For 14 crystals that contain titanium, the table reports the maximum zone-centre phonon frequency without LO shift and mean nearest-neighbour distance. These are calculated values: MACE was used with MACE-MPA-0 throughout.

```
crystal              max. phonon at Γ, no LO shift (cm⁻¹)  mean nearest-neighbour distance (Å)
Ti2TaNbO8 (C222)                                   653.72                                 1.99
TiNb3O8 (P-43m)                                    615.65                                 2.00
TiSnPb2O6 (Imm2)                                   720.79                                 2.06
CaTi2PbO6 (I-42m)                                  777.05                                 2.10
CaEuTi2O6 (P4/mmm)                                 701.75                                 2.12
TiNbW3N5 (P3m1)                                    575.89                                 2.15
Hf3TiB4 (Cmmm)                                     501.30                                 2.36
Ti3Co3SiGe2 (P-62m)                                401.55                                 2.45
TiCrSi2 (Imm2)                                     336.65                                 2.47
ZrHfTi2S8 (Amm2)                                   321.86                                 2.49
Ti3Al2Co2 (C2/m)                                   325.93                                 2.51
NaLaTi2Se6 (Amm2)                                  229.27                                 2.57
Hf3TiSi4 (Cmmm)                                    349.07                                 2.61
TiAl8Au3 (C222)                                    314.85                                 2.72
```

Looking at the maximum zone-centre phonon frequency without LO shift and the mean nearest-neighbour distance side by side, one tends to fall as the other rises. Compare CaTi2PbO6 with Ti2TaNbO8. Although CaTi2PbO6 has the higher maximum zone-centre phonon frequency without LO shift (777.05 cm⁻¹, against 653.72 cm⁻¹ for Ti2TaNbO8), its mean nearest-neighbour distance of 2.10 Å is larger than the 1.99 Å of Ti2TaNbO8. A further exception is Hf3TiSi4 compared with ZrHfTi2S8: Hf3TiSi4 has the higher maximum zone-centre phonon frequency without LO shift (349.07 cm⁻¹ against 321.86 cm⁻¹), yet its mean nearest-neighbour distance of 2.61 Å is larger than the 2.49 Å found for ZrHfTi2S8.